Films that contain niobium: density of states near the Fermi level and work function

Using VASP 6.6.1 with optB86b-vdW, we calculated the density of states near the Fermi level and work function for 8 films that contain niobium. The table shows what came out. We took the crystal structures as relaxed beforehand with PBEsol.

| crystal | crystal structure | film | DOS within 0.2 eV of the Fermi level (states/eV per atom) | work function (eV) |
|---|---|---|---|---|
| Nb3Mo2N5(11-20) | – | 7 Å, Mo at the surface | 0.6 | 4.759 |
| TaNbWP3(10-10) | – | 10 Å, W at the surface | 0.6 | 4.774 |
| Ta3Nb2C5(110) | – | 8 Å, Nb at the surface | 0.5 | 4.021 |
| Nb2SbAsP2(100) | – | 8 Å, Sb at the surface | 0.5 | 4.038 |
| NbN(11-20) | NiAs type | 8.9 Å | 0.4 | 4.117 |
| NbGa3(100) | I4/mmm | 9.4 Å | 0.5 | 4.606 |
| Nb2WMo2(0001) | R-3m | 9.2 Å | 0.9 | 4.130 |
| NbB2(11-20) | – | 9 Å, Nb at the surface | 0.3 | 4.867 |

Of the crystals in the table, NbB2(11-20) has the largest work function, at 4.867 eV, and Ta3Nb2C5(110) has the smallest work function, at 4.021 eV. Sorting by work function leaves the density of states near the Fermi level without a clear pattern. The work function is almost identical for NbN(11-20) and Nb2WMo2(0001), 4.117 eV against 4.130 eV, yet their densities of states near the Fermi level differ clearly, 0.4 states/eV per atom against 0.9 states/eV per atom.